The formation energy and mean nearest-neighbour distance of 10 crystals that contain gallium were calculated with LDA in SIESTA 5.4.2 and are listed below.

```
crystal       structure  formation energy (eV/atom)  mean nearest-neighbour distance (Å)
GaAlP2              R3m                     -0.4970                                 2.35
VGaSn2              R3m                      0.2586                                 2.78
Ga2In4Sb3As3      P-4m2                     -0.1457                                 2.61
Ga2Ge3Se6           R3m                     -0.3624                                 2.59
Ga5SbAs4            R3m                     -0.2744                                 2.46
GaIn5N6              Cm                     -0.4328                                 2.06
AlGaIn3Sb5          R3m                     -0.0984                                 2.71
GaInN2             R-3m                     -0.3349                                 2.18
Zn4GaCuO6          P2/m                     -1.5908                                 2.03
Mg2GaAgS4         I-42m                     -1.0744                                 2.35
```

The mean nearest-neighbour distance tends to be larger where the formation energy is higher. An exception: the formation energy of GaIn5N6 is higher than that of Mg2GaAgS4 (-0.4328 eV/atom against -1.0744 eV/atom), but its mean nearest-neighbour distance is smaller (2.06 Å against 2.35 Å). VGaSn2 has the largest mean nearest-neighbour distance in the table, 2.78 Å, and Zn4GaCuO6 the smallest, 2.03 Å.